**Films with (001) faces that contain oxygen: computed surface energy and mean nearest-neighbour distance**

Below are the surface energy and mean nearest-neighbour distance of 9 films with (001) faces that contain oxygen. These were computed, not measured. We used MACE-MPA-0 as run in MACE.

```
crystal       crystal structure    film  surface energy (J/m²)  mean nearest-neighbour distance (Å)
CaO(001)              rock salt  14.5 Å                  0.683                                2.380
Sr2PdO3(001)               Immm   6.4 Å                  0.653                                2.227
Sr2CuO3(001)               Immm  12.7 Å                  0.514                                2.152
MgO(001)              rock salt  10.6 Å                  0.708                                2.120
LaScO3(001)                Pnma   5.6 Å                  1.092                                2.101
LaGaO3(001)                Pnma  11.0 Å                  1.097                                2.060
NbInO4(001)                P2/c   7.8 Å                  1.107                                1.964
TiO2(001)              I4_1/amd   9.6 Å                  0.965                                1.948
ScTaO4(001)                P2/c  10.3 Å                  1.242                                1.945
```

The highest surface energy belonged to ScTaO4(001). It came to 1.242 J/m². The lowest belonged to Sr2CuO3(001), at 0.514 J/m². We saw a tendency in the table. Where the surface energy was higher, the mean nearest-neighbour distance was mostly smaller. Compare CaO(001) with Sr2CuO3(001). The surface energy of CaO(001) was 0.683 J/m², that of Sr2CuO3(001) was 0.514 J/m². The mean nearest-neighbour distance came to 2.380 Å and 2.152 Å. So the mean nearest-neighbour distance of CaO(001) was larger, against the tendency.